We calculated the band gap and effective hole mass of 11 crystals of space group P3m1 that contain selenium with PBEsol, using Quantum ESPRESSO, and collected the results in the table below.

| crystal | band gap (eV) | hole mass (mₑ) |
|---|---|---|
| Mg3ZnSe4 | 1.9 | 0.422 |
| Mg3Cd3SeS5 | 1.6 | 0.520 |
| Mg6Cd2Se3S5 | 1.3 | 0.426 |
| ZnBeTeSe | 1.3 | 0.322 |
| Mg3Zn2CdSe6 | 1.2 | 0.425 |
| MgPbTeSe | 0.9 | 0.449 |
| Zn6Cd2Se3S5 | 0.8 | 0.370 |
| Zn4TeSe3 | 0.5 | 0.241 |
| Zn2TeSe | 0.5 | 0.203 |
| LiSbSe2 | 0.4 | 0.070 |
| Cd6Te5Se | 0.4 | 0.137 |

The effective hole mass and the band gap mostly move together here. A crystal with a larger effective hole mass usually also has a larger band gap. One exception is MgPbTeSe compared with Mg3ZnSe4: MgPbTeSe has the larger effective hole mass of the two (0.449 mₑ against 0.422 mₑ), yet its band gap is smaller (0.9 eV against 1.9 eV). The effective hole mass barely differs between Mg3ZnSe4 (0.422 mₑ) and Mg3Zn2CdSe6 (0.425 mₑ), yet the band gap is 1.9 eV for the first and 1.2 eV for the second.